This file holds Fermi velocity and density of states near the Fermi level for 8 crystals of the CsCl type that contain aluminium. The values come from PBE calculations run in FLEUR. Note on mean atomic mass: it is derived from the formula alone.

| crystal | mean Fermi velocity (×10⁵ m/s) | mean atomic mass (u) | DOS within 0.2 eV of the Fermi level (states/eV per atom) |
|---|---|---|---|
| AlPd | 10.429 | 66.70 | 0.3 |
| AlPt | 9.187 | 111.03 | 0.3 |
| AlCu | 8.985 | 45.26 | 0.3 |
| AlAu | 10.486 | 111.98 | 0.4 |
| AlSn | 13.189 | 72.85 | 0.5 |
| AlRu | 5.456 | 64.03 | 0.8 |
| AlFe | 3.053 | 41.41 | 1.1 |
| TiAl | 2.688 | 37.42 | 1.2 |

As a rule of thumb, a higher Fermi velocity comes with a higher mean atomic mass in this table. Some crystals do not follow it. Compare AlPd and AlPt. AlPd has the higher Fermi velocity, 10.429 ×10⁵ m/s against 9.187 ×10⁵ m/s. But its mean atomic mass is lower, 66.70 u against 111.03 u.

AlSn has the highest Fermi velocity in the table, 13.189 ×10⁵ m/s. TiAl has the lowest Fermi velocity, 2.688 ×10⁵ m/s. AlPd and AlAu have nearly the same Fermi velocity (10.429 ×10⁵ m/s and 10.486 ×10⁵ m/s). Their mean atomic mass differs clearly: 66.70 u against 111.98 u.